Crystals that contain antimony, with band gaps

Calculated band gaps are tabulated for 11 crystals that contain antimony. Calculations were done with PBE0 in PySCF. Prior to these calculations, all structures had been relaxed with PBEsol. The mean atomic mass column is fixed by composition and is not a result of the calculations.

| crystal | structure | band gap (eV) | mean atomic mass (u) |
|---|---|---|---|
| InSb | wurtzite | 0.86 | 118.29 |
| B2SbAs | P3m1 | 1.90 | 54.58 |
| Ga2SbAs | P-4m2 | 1.17 | 84.03 |
| AlInSbAs | R3m | 1.30 | 84.62 |
| VFeSb | half-Heusler | 2.14 | 76.18 |
| KCdSb | P4/nmm | 0.00 | 91.09 |
| SbAs3 | Pm | 0.00 | 86.63 |
| Ca3SbAs | Pm-3m | 1.65 | 63.38 |
| Al4Sb3P | Pmm2 | 1.93 | 63.02 |
| Li3Sb | Fm-3m | 1.69 | 35.65 |
| AlGa2SbP2 | P3m1 | 1.08 | 58.36 |

Where the mean atomic mass is higher, the band gap is usually smaller. The trend is not followed by VFeSb and Li3Sb. The mean atomic mass of VFeSb is higher (76.18 u, against 35.65 u for Li3Sb), while the band gap of VFeSb, at 2.14 eV, is larger than the 1.69 eV of Li3Sb.